Crystals that contain rubidium compared by minimum direct gaps

For 19 crystals that contain rubidium, the minimum direct gaps given here were computed with PBE, using CP2K 2026.2. All structures were first relaxed with PBEsol, and the properties were then calculated on those geometries. The mean atomic mass needs no calculation of this kind, since it is fixed by the formula of each crystal.

| crystal | minimum direct gap (eV) | mean atomic mass (u) |
|---|---|---|
| RbLiNb2O6 (R32) | 1.7 | 37 |
| Rb2NiF6 (Fm-3m) | 1.9 | 38 |
| RbK5Cl6 (C2/m) | 5.2 | 41 |
| CsRbTiF6 (P3m1) | 5.0 | 42 |
| CsRbNiF6 (F-43m) | 1.9 | 43 |
| RbLiTaNbO6 (R3m) | 2.4 | 46 |
| CsRbCa2Cl6 (P4/mmm) | 5.5 | 51 |
| RbLiTa2O6 (R32) | 2.4 | 55 |
| RbLiTa2O6 (P4/mmm) | 2.3 | 55 |
| Rb2GaAuF6 (Fm-3m) | 0.6 | 55 |
| Cs2RbInF6 (Fm-3m) | 5.8 | 58 |
| RbCl (rock salt) | 5.0 | 60 |
| Rb2CdCl4 (I4/mmm) | 3.7 | 61 |
| CsRbSn2Cl6 (P4/mmm) | 0.7 | 67 |
| RbAuO2 (Cmcm) | 1.9 | 79 |
| Rb4ZrSe4 (P-43m) | 2.7 | 83 |
| CsRbPb2Br6 (P4/mmm) | 1.7 | 111 |
| Cs3RbI2Br2 (R-3m) | 4.0 | 112 |
| RbTlPb2I6 (P4/mmm) | 1.2 | 147 |

No crystal here exceeds Cs2RbInF6 in minimum direct gap, and none falls below Rb2GaAuF6, whose value of 0.6 eV compares with 5.8 eV for Cs2RbInF6. Across these crystals, knowing the minimum direct gap says little about the mean atomic mass. Averaged over the 5 crystals that contain chlorine, the minimum direct gap is 4.0 eV, against 2.5 eV for the rest.